# Computed elastic constant C33 and shear modulus of crystals that contain silicon

This table gives computed elastic constant C33 and shear modulus for 16 crystals that contain silicon. The calculations used PET-OMat-S as implemented in UPET.

| crystal | C33 (GPa) | shear modulus (GPa) |
|---|---|---|
| Ta5SiB2 (I4/mcm) | 445 | 174.00 |
| Si4Ge3SnC8 (R3m) | 421 | 144.85 |
| MgCo6Si6 (P6/mmm) | 468 | 105.44 |
| MgHf11Si8 (P4/m) | 210 | 91.79 |
| Rh4SiAs (R-3m) | 244 | 64.10 |
| Hf3Ta2Si (P6_3/mmc) | 210 | 57.54 |
| Ru4SiSn3 (R3) | 256 | 55.92 |
| ZrTaCoSi2 (I-4m2) | 301 | 54.31 |
| TiNiSi2 (P4/mmm) | 214 | 51.48 |
| NiPdSiGe (Pmm2) | 271 | 50.06 |
| HfTiCoSi2 (I-4m2) | 261 | 50.02 |
| Pd6Si2Ge (P-62m) | 161 | 36.70 |
| BaCaSi4 (P-3m1) | 67 | 33.67 |
| Si3Ge4Pb (P3m1) | 94 | 29.30 |
| Si2Sn3 (R3m) | 94 | 25.14 |
| Mg4SiSn3P8 (P3m1) | 99 | 22.59 |

- Crystals with a higher elastic constant C33 tend to have a higher shear modulus. The trend is not strict.
- The trend does not hold for NiPdSiGe and MgHf11Si8. NiPdSiGe has an elastic constant C33 of 271 GPa, which is higher than the 210 GPa of MgHf11Si8. Its shear modulus of 50.06 GPa is still lower than the 91.79 GPa of MgHf11Si8.
- At 468 GPa, MgCo6Si6 shows the highest elastic constant C33 of the set. BaCaSi4 shows the lowest, with 67 GPa.
- We separate the 3 crystals that contain cobalt from the rest. Their mean elastic constant C33 is 343 GPa, against 214 GPa for the others.